Below are calculated distance to the site's neighbours and substitution energy for 12 point defects in crystals that contain lithium. Method: PBE, program: SIESTA 5.4.2.

```
crystal     crystal structure                      defect  mean distance to neighbours (Å)  substitution energy (eV)
LiO2                     Pnnm   F-doped, cell of 24 atoms                             1.54                     −0.38
NaLiCl2O8                Amm2  Se-doped, cell of 24 atoms                             1.71                     −0.26
Li2PtH4                I4/mmm  Ag-doped, cell of 28 atoms                             1.73                      3.09
LiZnN            half-Heusler  Cd-doped, cell of 48 atoms                             2.31                      3.95
LiZn3SbO6                R-3c  Cd-doped, cell of 44 atoms                             2.36                      3.17
Li6CoCl8                Fm-3m  Ni-doped, cell of 30 atoms                             2.46                      3.82
Li4FeCuCl8               C2/m  Zn-doped, cell of 28 atoms                             2.49                      1.70
Li4Ga2PdPt                R3m  Ge-doped, cell of 32 atoms                             2.62                      0.06
Li3Au                   Fm-3m  Ni-doped, cell of 32 atoms                             2.64                      2.25
Li3ClO                  Pm-3m  Se-doped, cell of 40 atoms                             2.75                      2.98
LiAg                     R-3m  Zn-doped, cell of 32 atoms                             2.82                     −0.07
Li                       R-3m   Y-doped, cell of 48 atoms                             3.19                      0.93
```

Sorting by substitution energy tells little about distance to the site's neighbours. The two look unrelated in this set. The highest substitution energy belongs to Cd-doped LiZnN (3.95 eV), the lowest to F-doped LiO2 (−0.38 eV). These are neutral defects, and the energies assume atoms are taken from or returned to the pure elements.